Crystals that contain iron: maximum atomic spin moments

Here we collect the maximum atomic spin moments of 17 crystals that contain iron. The values come from calculations with PBEsol, run in GPAW 26.7.0. The mean atomic mass is not a calculated result. It follows from the formula.

| crystal | mean atomic mass (u) | max. spin moment of an atom (μB) |
|---|---|---|
| FeNi6Pd (P4/mmm) | 64.30 | 2.757 |
| Fe6Co5Pt (Pmmm) | 68.73 | 2.739 |
| Fe2Co2NiPd (P3m1) | 65.78 | 2.600 |
| FePd3 (Pmmm) | 93.78 | 3.095 |
| Fe3Co4Pd (Pm) | 63.71 | 2.648 |
| CrFeRh4Ge2 (R-3m) | 83.09 | 2.983 |
| FeCoNi (I4mm) | 57.82 | 2.515 |
| CdFeO2 (P4/mmm) | 50.06 | 2.890 |
| Li4Fe4SbAsP2 (I4mm) | 42.48 | 0.258 |
| MnFe2CoNi2Pd2 (Pmmm) | 69.47 | 2.920 |
| Fe3Co4Pd4Pt (Pmm2) | 85.34 | 2.935 |
| Fe3Co2Ni (P2/m) | 57.35 | 2.636 |
| CrInFeCu (P4mm) | 71.55 | 2.564 |
| Li2FeS3 (Cmc2_1) | 27.65 | 1.761 |
| InFe3Ir4 (Pmmm) | 131.40 | 3.025 |
| Fe3Ni5 (Pm) | 57.62 | 2.589 |
| FeNi5PdRe (P4/mmm) | 80.24 | 2.973 |

FePd3 has the largest maximum atomic spin moment in the table, 3.095 μB. Li4Fe4SbAsP2 has the smallest, 0.258 μB. The mean atomic mass tends to follow the maximum atomic spin moment. When the maximum atomic spin moment is larger, the mean atomic mass is mostly higher. An exception is CdFeO2. Its maximum atomic spin moment of 2.890 μB is larger than the 2.564 μB of CrInFeCu. Its mean atomic mass of 50.06 u is lower than the 71.55 u of CrInFeCu.